Density, mean nearest-neighbour distance and formation energy for a set of crystals that contain tin

The table below gives the density, mean nearest-neighbour distance and formation energy of 12 crystals that contain tin, calculated with MACE-MPA-0 in MACE. The mean atomic mass in the table is not a result of the calculations. It follows directly from the formula.

| crystal | structure | density (g/cm³) | mean nearest-neighbour distance (Å) | formation energy (eV/atom) | mean atomic mass (u) |
|---|---|---|---|---|---|
| Si3SnO8 | Fmm2 | 2.266 | 1.64 | -2.5527 | 28 |
| Sn3N4 | P31c | 5.659 | 2.05 | 0.2442 | 59 |
| GeSnSe2 | R-3m | 5.794 | 2.89 | -0.3208 | 87 |
| LiLaSn2O6 | P4/mmm | 5.904 | 2.19 | -2.1886 | 48 |
| Zr2SnPbO6 | Pmm2 | 6.613 | 2.14 | -2.5686 | 60 |
| GeSn3C4 | P-43m | 6.647 | 2.07 | 0.6696 | 60 |
| La2CuSnO6 | R-3 | 6.982 | 2.14 | -2.4378 | 56 |
| CuSn | NiAs type | 7.813 | 2.64 | -0.0164 | 91 |
| MnSn2 | Fddd | 7.960 | 2.80 | -0.0140 | 97 |
| AgSn | WC type | 8.302 | 3.03 | 0.0658 | 113 |
| AuSn | P6_3/mmc | 9.184 | 2.78 | -0.0700 | 158 |
| Ta2Sn | P6_3/mmc | 14.006 | 2.80 | 0.1325 | 160 |

The mean atomic mass and the mean nearest-neighbour distance tend to rise together: crystals with a higher mean atomic mass mostly show a larger mean nearest-neighbour distance. This does not hold for GeSn3C4 and LiLaSn2O6. The mean atomic mass of GeSn3C4 is higher, at 60 u against 48 u, but its mean nearest-neighbour distance is smaller, at 2.07 Å against 2.19 Å. At 3.03 Å, the mean nearest-neighbour distance of AgSn is the largest in the table. That of Si3SnO8, at 1.64 Å, is the smallest.